Electron affinity and surface energy for a set of films with (100) faces

For 10 films with (100) faces, the electron affinity and surface energy were calculated with PBEsol using Quantum ESPRESSO 7.5, and the results are collected in the following table.

| crystal | crystal structure | film | electron affinity (eV) | surface energy (J/m²) |
|---|---|---|---|---|
| AlGa2As2P(100) | I-4m2 | 4.0 Å | 3.81 | 0.636 |
| Ga3As2P(100) | Imm2 | 3.9 Å | 3.74 | 0.601 |
| GaInO3(100) | C2/m | 6.4 Å | 4.82 | 0.476 |
| LiMnPO4(100) | I-4 | 9.7 Å | 3.86 | 0.617 |
| NbMnO4(100) | I-4m2 | 3.9 Å | 5.40 | 0.466 |
| CdPbSe2(100) | Pmn2_1 | 6.1 Å | 4.20 | 0.577 |
| NaN3(100) | C2/m | 14.8 Å | 1.47 | 0.152 |
| AlGa4As5(100) | I-4 | 18.0 Å | 4.04 | 1.007 |
| Si2Ge2SnC(100) | Imm2 | 3.6 Å | 4.02 | 0.736 |
| CO2(100) | P4_12_12 | 4.0 Å | 3.38 | -0.675 |

Here, surface energy and electron affinity vary without any clear connection between them. Of all the entries, NbMnO4(100) reaches the largest electron affinity and NaN3(100) the smallest electron affinity, at 5.40 eV and 1.47 eV respectively.